### A comparison of maximum atomic spin moment and maximum gap near the Fermi level among point defects in crystals that contain silicon

This screening covered 12 point defects in crystals that contain silicon. Their maximum atomic spin moment and maximum gap near the Fermi level were computed with PBE in SIESTA and are collected in the table. The atomic positions and cell shapes had already been relaxed with r2SCAN, not with the method used for these calculations.

```
crystal	crystal structure	defect	max. spin moment of an atom (μB)	max. gap near the Fermi level (eV)
Si5Ge7N16	P1	N interstitial, cell of 29 atoms	0.377	1.655
MgSiO3	R3c	F-doped, cell of 40 atoms	0.446	3.463
Si3GeO8	C2	Al-doped, cell of 48 atoms	0.187	4.749
SiGeO4	C2	Si vacancy, cell of 35 atoms	0.824	1.887
Si3N4	I-43d	Al-doped, cell of 28 atoms	0.088	3.931
Mg2SiGeN4	I-4	Mg vacancy (site 2 of 2), cell of 39 atoms	0.346	2.780
YScSi2O7	C2	Li interstitial, cell of 34 atoms	0.445	4.854
SiGe3O8	P2	In-doped, cell of 24 atoms	0.218	2.119
CrSiTe3	–	Cr-on-Si antisite, sheet, cell of 30 atoms	3.146	0.233
LuScSi2O7	C2	Cl-doped, cell of 33 atoms	0.594	4.479
SiGe5N8	I-4	N vacancy (next to 3 Ge), cell of 27 atoms	0.305	0.671
Si3Ge3N8	C2	Sb-doped, cell of 28 atoms	0.220	1.259
```

The Cr-on-Si antisite in CrSiTe3 and the Li interstitial in YScSi2O7 mark the lower and upper limits of the maximum gap near the Fermi level, with 0.233 eV and 4.854 eV respectively. Knowing the maximum atomic spin moment of a crystal in this set tells us little about its maximum gap near the Fermi level. Mean maximum gap near the Fermi level: 3.592 eV for the 6 crystals that contain oxygen, 1.755 eV for all others.